### Calculated formation energy and volume per atom of crystals of three elements

Below are the formation energy and volume per atom of 8 crystals of three elements. The values are results of PBE calculations carried out with the unnamed plane-wave code. The column of mean atomic mass is derived from the formula of each crystal rather than calculated.

| crystal | formation energy (eV/atom) | volume per atom (Å³) | mean atomic mass (u) |
|---|---|---|---|
| TaNbC (Pm) | −0.6062 | 14.07 | 95.3 |
| Cu6PdPt (Fm-3m) | −0.1217 | 12.91 | 85.3 |
| TaGeC2 (P3m1) | 0.2078 | 13.25 | 69.4 |
| ScAuO2 (R-3m) | −2.2134 | 14.12 | 68.5 |
| Hf3SnO8 (Immm) | −2.9646 | 12.81 | 65.2 |
| VPbO3 (cubic perovskite) | −1.8516 | 11.82 | 61.2 |
| VCoSi2 (Pmmm) | −0.3334 | 11.81 | 41.5 |
| HfSi4C5 (R3m) | −0.1444 | 11.54 | 35.1 |

TaGeC2 has the highest formation energy (0.2078 eV/atom) and Hf3SnO8 the lowest (−2.9646 eV/atom). No clear relation between the formation energy and the mean atomic mass can be seen in this table. Separating the 3 crystals that contain oxygen from the others gives mean formation energies of −2.3432 eV/atom and −0.1996 eV/atom, respectively.